For each of 9 crystals that contain nickel, the table gives the density and longitudinal speed of sound as calculated with EAM in LAMMPS 22 Jul 2025.

```
crystal	structure	density (g/cm³)	longitudinal speed of sound (km/s)
CoNiPd2	P3m1	10.42	4.77
NiAg3	Pmm2	9.97	4.01
Ni2Pd	CdI2 type	9.93	4.66
Ni2Pd	P-3m1	9.93	4.66
Fe6Co6NiPt	P4mm	9.76	5.35
Ni3Pd	Imm2	9.67	4.76
Fe2Co5Ni	P4/mmm	8.61	5.21
Fe2CoNi	R-3m	8.45	5.00
Al2Ni2Cu3Ag3	Pm	7.84	4.39
```

The longitudinal speed of sound is highest for Fe6Co6NiPt (5.35 km/s) and lowest for NiAg3 (4.01 km/s). There is no clear trend linking the longitudinal speed of sound to the density in these results. For the crystals that contain iron, 3 in all, the mean longitudinal speed of sound comes to 5.19 km/s, against 4.54 km/s for the remaining ones.